### Table of gap between filled and empty levels and maximum atomic spin moment for point defects in crystals that contain manganese

Below are calculated values of the gap between filled and empty levels and maximum atomic spin moment for 8 point defects in crystals that contain manganese. The method is HSE06, and the program is the unnamed code. All structures had first been relaxed with r2SCAN.

| crystal | crystal structure | defect | gap between filled and empty levels (eV) | max. spin moment of an atom (μB) |
|---|---|---|---|---|
| La2MgMnO6 | R-3 | Ca-doped, cell of 40 atoms | 3.712 | 2.72 |
| MnS | R-3m | H interstitial, cell of 29 atoms | 2.376 | 4.40 |
| MnAlO3 | P-1 | Zn-doped, cell of 30 atoms | 1.954 | 3.32 |
| MnCdSe2 | Cm | H interstitial, cell of 33 atoms | 1.778 | 4.41 |
| MgMnTeO6 | P312 | O vacancy, cell of 26 atoms | 1.655 | 3.03 |
| MnIn2O4 | spinel | N-doped, cell of 28 atoms | 1.409 | 4.14 |
| Rb2MnS2 | Ibam | Cu-doped, cell of 30 atoms | 0.871 | 4.30 |
| MnNiF6 | R-3 | Mn-on-Ni antisite, cell of 32 atoms | 0.847 | 4.11 |

No clear link between the maximum atomic spin moment and the gap between filled and empty levels can be seen here. The maximum atomic spin moment is largest for the H interstitial in MnCdSe2, with 4.41 μB. It is smallest for Ca-doped La2MgMnO6, with 2.72 μB. If only the 4 crystals that contain oxygen are counted, the mean maximum atomic spin moment is 3.30 μB. The other crystals give a mean of 4.30 μB.